**Band gap, electron affinity and ionisation energy, computed for sheets that contain oxygen**

Calculations with PBE0@PBE in GPAW gave the band gap, electron affinity and ionisation energy of 7 sheets that contain oxygen shown in the table. Crystal structures were relaxed with PBE+D3(BJ) before these calculations.

```
crystal,form,band gap (eV),electron affinity (eV),ionisation energy (eV)
AlOF,3 layers,8.1,1.54,9.647
SnO,2 layers,3.5,2.64,6.138
ZrMo2O8,3 layers,5.7,4.73,10.382
Na2SnH6O6,single layer,6.4,1.40,7.784
Mg2H2O3,2 layers,5.0,0.53,5.530
SnPbO2,4 layers,2.0,2.22,4.167
LiIO4,single layer,5.4,4.76,10.212
```

A larger band gap mostly goes with a higher ionisation energy. One exception: band gap is 8.1 eV for AlOF and 5.7 eV for ZrMo2O8, while ionisation energy is 9.647 eV for AlOF and 10.382 eV for ZrMo2O8, so the ionisation energy of AlOF is lower despite its larger band gap.

Another case: Na2SnH6O6 has a larger band gap than LiIO4 (6.4 eV vs. 5.4 eV), while the ionisation energy of Na2SnH6O6 (7.784 eV) is lower than that of LiIO4 (10.212 eV). Mean ionisation energy: 6.030 eV for the 3 crystals that contain tin, 8.943 eV for the rest. Among the crystals listed, ionisation energy is highest for ZrMo2O8 and lowest for SnPbO2, with 10.382 eV and 4.167 eV respectively.